The table lists the effective hole mass, effective electron mass and volume per atom of 8 crystals of space group I-4 that contain phosphorus. All values were calculated with LDA in CP2K 2026.2.

| crystal | hole mass (mₑ) | electron mass (mₑ) | volume per atom (Å³) |
|---|---|---|---|
| MgZnSiGeP4 | 0.328 | 0.49 | 19.8 |
| Zn2SiGeP4 | 0.268 | 0.56 | 18.7 |
| MgCdSn2P4 | 0.200 | 0.09 | 24.3 |
| MgCdGe2P4 | 0.239 | 0.22 | 21.5 |
| Zn2GaPN4 | 0.968 | 0.33 | 10.4 |
| Zn2GePbP4 | 0.130 | 0.33 | 20.8 |
| Ga4SbAsP2 | 0.121 | 0.06 | 22.1 |
| Ga4Sb2AsP | 0.080 | 0.03 | 24.1 |

The volume per atom ranges from 10.4 Å³ for Zn2GaPN4 to 24.3 Å³ for MgCdSn2P4. Crystals with a larger effective electron mass mostly have a smaller volume per atom. The tendency does not hold for MgZnSiGeP4 and Zn2GaPN4. The effective electron mass of MgZnSiGeP4 is 0.49 mₑ, that of Zn2GaPN4 is 0.33 mₑ. The volume per atom of MgZnSiGeP4 is 19.8 Å³, that of Zn2GaPN4 is 10.4 Å³, so it is larger for MgZnSiGeP4. Split the table into two groups. The 4 crystals that contain zinc have a mean volume per atom of 17.4 Å³. The rest have a mean of 23.0 Å³.

Measured volumes are usually slightly larger than those from LDA. This makes the calculated densities slightly too high.